# The minimum direct gaps of some crystals that contain oxygen

We calculated the minimum direct gaps of 9 crystals that contain oxygen with WC. The calculations were run in GPAW. The results are in the table. The structures used here come from an earlier relaxation with HSE06. The column with the mean atomic mass needs no calculation. The formula is enough to find it.

| crystal | mean atomic mass (u) | minimum direct gap (eV) |
|---|---|---|
| BeO (P4_2/mnm) | 13 | 7.269 |
| GaBiTeO6 (P312) | 56 | 2.431 |
| CaTiO3 (I4/mcm) | 27 | 2.318 |
| GaCuO2 (R-3m) | 41 | 1.657 |
| InAgO2 (P6_3/mmc) | 64 | 0.975 |
| In2O3 (R-3c) | 56 | 1.181 |
| GaSiO3 (P-31m) | 29 | 3.732 |
| Zr2HfTiO8 (Cmm2) | 45 | 2.693 |
| Zr3TiO8 (I-42m) | 37 | 3.531 |

Of all the crystals, BeO has the largest minimum direct gap (7.269 eV). InAgO2 has the smallest minimum direct gap (0.975 eV). In most cases, a larger minimum direct gap goes with a lower mean atomic mass. There may be exceptions. An exception is GaBiTeO6. Its minimum direct gap is larger than that of GaCuO2, at 2.431 eV against 1.657 eV. Its mean atomic mass is higher, though, at 56 u against 41 u. One more exception is Zr2HfTiO8 compared with CaTiO3. Its minimum direct gap is larger, 2.693 eV against 2.318 eV. Its mean atomic mass is higher, 45 u against 27 u.